Below are 9 films with (110) faces, each with its surface energy, work function and density of states near the Fermi level as calculated with PBEsol in GPAW.

| crystal | crystal structure | film | surface energy (J/m²) | work function (eV) | DOS within 0.2 eV of the Fermi level (states/eV per atom) |
|---|---|---|---|---|---|
| Mg2CdAu(110) | Heusler | 7.1 Å | 0.8 | 4.1 | 0.38 |
| NbAs2(110) | I4/mmm | 7.2 Å | 1.0 | 4.5 | 0.58 |
| Li2GaIr(110) | F-43m | 4.2 Å | 1.1 | 3.5 | 0.40 |
| ScTaGe4(110) | F222 | 4.4 Å | 1.3 | 4.0 | 0.62 |
| ZrHfZn(110) | I4mm | 9.1 Å | 1.9 | 4.2 | 1.06 |
| TiFe2Sn(110) | Heusler | 8.4 Å | 2.2 | 4.4 | 1.00 |
| Al2RhRu(110) | P4/mmm | 8.4 Å | 2.4 | 4.8 | 0.65 |
| Ta2NbIr(110) | Heusler | 9.0 Å | 2.8 | 4.7 | 0.78 |
| NiW(110) | P4/mmm | 9.3 Å | 3.1 | 4.5 | 0.94 |

The surface energy ranges from 0.8 J/m² for Mg2CdAu(110) up to 3.1 J/m² for NiW(110). Crystals with a higher density of states near the Fermi level mostly have a higher surface energy too. Compare ZrHfZn(110) and Ta2NbIr(110). The density of states near the Fermi level of ZrHfZn(110) is higher, 1.06 states/eV per atom against 0.78 states/eV per atom, but its surface energy is lower: 1.9 J/m² against 2.8 J/m².